### Formation energy and volume per atom for a set of crystals that contain platinum

The table lists the formation energy and volume per atom of 20 crystals that contain platinum, calculated with PBEsol in ABINIT. No calculation is involved in the mean atomic mass, which is determined by the formula.

```
crystal       structure  formation energy (eV/atom)  mean atomic mass (u)  volume per atom (Å³)
HfPtSi             Pnma                     -1.1666                133.89                15.777
ZrPtGe     half-Heusler                     -1.0473                119.64                19.233
HfPtGe     half-Heusler                     -1.0097                148.73                18.969
CaPt2       cubic Laves                     -0.9159                143.41                18.286
ZrPt2Si2         I4/mmm                     -0.8944                107.51                15.824
Al3NiPtRh          P4mm                     -0.8926                 72.94                13.118
Al2Pt      antifluorite                     -0.8827                 83.01                17.078
TiAlCuPt          F-43m                     -0.7228                 83.37                14.095
LiMgPtSn          F-43m                     -0.6965                 86.26                16.517
Pt2WSi3          Pmc2_1                     -0.6158                109.71                14.613
Ta3Pt             Pm-3n                     -0.4271                184.48                16.926
TiAgPt2           P-6m2                     -0.4242                136.47                15.451
ZnPt6Sn           Fm-3m                     -0.3574                169.32                15.320
PtS2               Pnnm                     -0.2270                 86.40                17.634
PtMo3             Pm-3n                     -0.1230                120.73                15.230
Cs2PtGe2          P-3m1                     -0.0478                121.23                44.323
PtAsN             P2_13                     -0.0401                 94.67                13.213
Cs2PtSi2          P-3m1                     -0.0121                103.41                42.817
AuPt              Fd-3m                      0.0269                196.03                16.020
CuAgPt     half-Heusler                      0.3039                122.17                16.189
```

Sorting by the mean atomic mass does not bring the formation energy into any recognizable order. CuAgPt shows the highest formation energy, 0.3039 eV/atom, while HfPtSi shows the lowest formation energy, -1.1666 eV/atom.